This entry records the minimum optical phonon frequency, basal-plane thermal expansion coefficient at 300 K and lattice parameter c of 8 crystals of the WC type. The values came from PBEsol calculations run in Quantum ESPRESSO. Mean atomic mass was not a result of the runs. It was worked out from each formula.

```
crystal  min. optical phonon at Γ (cm⁻¹)  mean atomic mass (u)  basal-plane thermal expansion coefficient at 300 K (×10⁻⁶/K)  c (Å)
WC                                   592                    98                                                           3.6   2.83
TaN                                  534                    97                                                           4.2   2.87
VSe                                  305                    65                                                           8.7   3.22
TiSe                                 272                    63                                                           9.7   3.36
MoC                                  551                    54                                                           3.9   2.80
NbC                                  500                    52                                                           6.7   2.86
AlCu                                 182                    45                                                          20.3   4.03
TiS                                  345                    40                                                           8.3   3.18
```

- The minimum optical phonon frequency ranged from 182 cm⁻¹ for AlCu up to 592 cm⁻¹ for WC.
- Ranking by basal-plane thermal expansion coefficient at 300 K gave the list by minimum optical phonon frequency turned upside down, with no exceptions.
- The 3 crystals that contain carbon had a mean minimum optical phonon frequency of 548 cm⁻¹. The others had a mean of 328 cm⁻¹.